The table below lists the formation energy, maximum atomic spin moment and volume per atom of 15 crystals of space group Fm-3m. All values were calculated with PBE+U in VASP 6.6.1.

| crystal | formation energy (eV/atom) | max. spin moment of an atom (μB) | volume per atom (Å³) |
|---|---|---|---|
| Ba2VRhO6 | -2.47 | 0.00 | 12.8 |
| LiTl2NiF6 | -2.30 | 1.84 | 13.3 |
| Cr3PbO4F6 | -2.16 | 2.49 | 10.4 |
| Ba2CrAsO6 | -2.49 | 2.89 | 12.6 |
| Rb2NaCrF6 | -3.13 | 2.91 | 15.9 |
| K2MnAgF6 | -2.62 | 4.25 | 16.2 |
| Rb2FeCoF6 | -2.56 | 4.25 | 15.0 |
| NbFePb2O6 | -2.08 | 4.31 | 13.2 |
| Cs2InFeF6 | -2.72 | 4.39 | 20.2 |
| Eu4Sc7Ru4 | 0.05 | 6.72 | 22.6 |
| Ba2GdSbO6 | -3.07 | 6.83 | 15.7 |
| Cs2LiGdCl6 | -2.52 | 6.85 | 30.4 |
| Rb3GdCl6 | -2.47 | 6.85 | 38.8 |
| Gd6Zn23Ge | -0.33 | 6.93 | 18.1 |
| Gd6Ag23Ge | -0.21 | 6.97 | 20.8 |

For these crystals, the maximum atomic spin moment was not a useful guide to the formation energy, as the two showed no clear relation.